Films with (110) faces: work function and density of states near the Fermi level

All values below are calculated results, not measurements: work function and density of states near the Fermi level of 10 films with (110) faces, obtained with WC using GPAW 26.7.0. The input structures are PBEsol-relaxed.

\begin{tabular}{lrrrr}
\hline
crystal & crystal structure & film & work function (eV) & DOS within 0.2 eV of the Fermi level (states/eV per atom) \\
\hline
MnFe3(110) & P4/mmm & 7.8 Å & 4.980 & 1.18 \\
Al2NiCu(110) & P4/mmm & 6.1 Å & 4.707 & 0.41 \\
FeNi(110) & – & 9 Å, Fe at the surface & 4.700 & 0.86 \\
W(110) & bcc & 4.5 Å & 4.673 & 1.01 \\
WP(110) & I4\_1md & 6.8 Å & 4.496 & 0.74 \\
AlInPt(110) & – & 8 Å, In at the surface & 4.393 & 0.46 \\
Al4Co3(110) & C2/m & 10.9 Å & 4.365 & 0.98 \\
WMoN(110) & I4\_1md & 6.0 Å & 4.283 & 0.81 \\
ScAl(110) & CsCl type & 7.1 Å & 3.973 & 1.04 \\
TaNbC2(110) & P4/mmm & 6.7 Å & 3.549 & 0.41 \\
\hline
\end{tabular}

Knowing the density of states near the Fermi level of a crystal here tells you little about its work function.